For 7 crystals of space group R-3m that contain selenium, the table reports density and shear modulus. All entries come from r2SCAN calculations run in VASP.

```
crystal    density (g/cm³)  shear modulus (GPa)
Rh3Ge2Se2            8.513                 57.9
ScTlSe2              6.449                 28.2
LuTlSe2              7.942                 26.5
YTlSe2               6.428                 25.4
LaTlSe2              6.432                 20.6
AlCuSe2              4.702                 19.4
Sn2Te3Se             5.979                 11.7
```

As a rule, though not always, the entries with a higher density also show a higher shear modulus. For LuTlSe2 (density 7.942 g/cm³, shear modulus 26.5 GPa) and ScTlSe2 (density 6.449 g/cm³, shear modulus 28.2 GPa), the tendency fails: the higher density belongs to LuTlSe2, yet its shear modulus is lower. Rh3Ge2Se2 has the highest shear modulus in the table, at 57.9 GPa, and Sn2Te3Se the lowest, at 11.7 GPa. For ScTlSe2 28.2 GPa, YTlSe2 25.4 GPa, LaTlSe2 20.6 GPa, where one element moves down its group, the shear modulus goes down at every step.